# Formation energies for a set of crystals of space group P3m1

The table below lists the formation energies of 18 crystals of space group P3m1, which we calculate with r2SCAN in GPAW 26.7.0. We take the mean atomic mass directly from the formula rather than from the calculations.

```
crystal,mean atomic mass (u),formation energy (eV/atom)
Si7C9,19.04,0.525
Ti2Si3C5,24.00,-0.229
TiNb3Si2C6,37.90,-0.144
ZrSi5Ge3C3,40.46,0.209
ZnCu3S4,48.03,-0.440
In5BN6,55.75,0.058
Si5GeSn2,56.31,0.140
Ta2Nb3VN6,64.63,-1.303
Si9Sn7,67.73,0.256
Ni3Pt2Si3Ge2,79.58,-0.063
Ga2InSbAs2,87.64,-0.281
Zn3Pb3TeS5,92.14,-0.586
Cd2TeS,96.12,-0.643
Sr4AlIn3Sn4,99.73,-0.602
Cd2TeSe,107.85,-0.641
Ge11Pb5,114.68,0.213
PdPtAsI,125.83,-0.114
InAu2Sb3,145.67,0.007
```

We find no clear connection between the formation energy and the mean atomic mass of these crystals. Si7C9 has the highest formation energy in the table, 0.525 eV/atom, and Ta2Nb3VN6 has the lowest, -1.303 eV/atom.